Computed minimum direct gaps across crystals that contain magnesium

Calculated minimum direct gaps for 7 crystals that contain magnesium (B3LYP+D3(BJ), the unnamed code). All crystal structures had first been relaxed with PBE. Mean atomic mass comes straight from the formula, not from the calculations.

```json
[
  {"crystal": "Mg2SiGeO6", "structure": "R3", "mean atomic mass (u)": 24.5, "minimum direct gap (eV)": 6.67},
  {"crystal": "Mg2TiGeO6", "structure": "R3", "mean atomic mass (u)": 26.5, "minimum direct gap (eV)": 5.16},
  {"crystal": "Mg2GeSnO6", "structure": "R3", "mean atomic mass (u)": 33.6, "minimum direct gap (eV)": 5.07},
  {"crystal": "MgZn5S6", "structure": "Cm", "mean atomic mass (u)": 45.3, "minimum direct gap (eV)": 3.69},
  {"crystal": "Mg2WGeO6", "structure": "R3", "mean atomic mass (u)": 40.1, "minimum direct gap (eV)": 3.32},
  {"crystal": "MgCd5S6", "structure": "Cm", "mean atomic mass (u)": 64.9, "minimum direct gap (eV)": 2.68},
  {"crystal": "MgHg5S6", "structure": "Cm", "mean atomic mass (u)": 101.6, "minimum direct gap (eV)": 1.10}
]
```

In crystals whose minimum direct gap is larger, the mean atomic mass is mostly lower. Compare MgZn5S6 with Mg2WGeO6: MgZn5S6 has the larger minimum direct gap (3.69 eV against 3.32 eV) but the higher mean atomic mass (45.3 u against 40.1 u). Split by whether they contain sulfur: 3 crystals do, with a mean minimum direct gap of 2.49 eV, and the rest average 5.05 eV. In the series MgZn5S6 3.69 eV, MgCd5S6 2.68 eV, MgHg5S6 1.10 eV, where a single element is exchanged down its group, each step reduces the minimum direct gap.